## Crystals of space group I-4 that contain sulfur: calculated band gap and lattice parameter c

The table below lists the band gap and lattice parameter c of 9 crystals of space group I-4 that contain sulfur. All values were calculated with PBE in SIESTA.

```
crystal,band gap (eV),c (Å)
AlGaAg2S4,1.510,10.55
ZnGa2S4,2.282,10.59
AlGaAu2S4,0.472,10.77
MgCu2SnS4,0.292,11.21
MgZnGaCuS4,1.430,10.93
AlGaCu2S4,1.294,10.66
GaInCu2S4,0.468,11.04
AlGaHg2S4,0.000,9.39
NbPS4,0.000,9.72
```

In this table, the lattice parameter c and the band gap show no clear relation to each other. Although the lattice parameter c of ZnGa2S4 (10.59 Å) is close to that of AlGaCu2S4 (10.66 Å), the two differ clearly in band gap, with 2.282 eV and 1.294 eV. Averaged over the 4 crystals that contain copper, the lattice parameter c is 10.96 Å. For the others, the mean is 10.20 Å.

The band gaps from PBE are, as a rule, smaller than measured band gaps. The calculations do not establish that every crystal listed can be made, and some of them exist only on paper.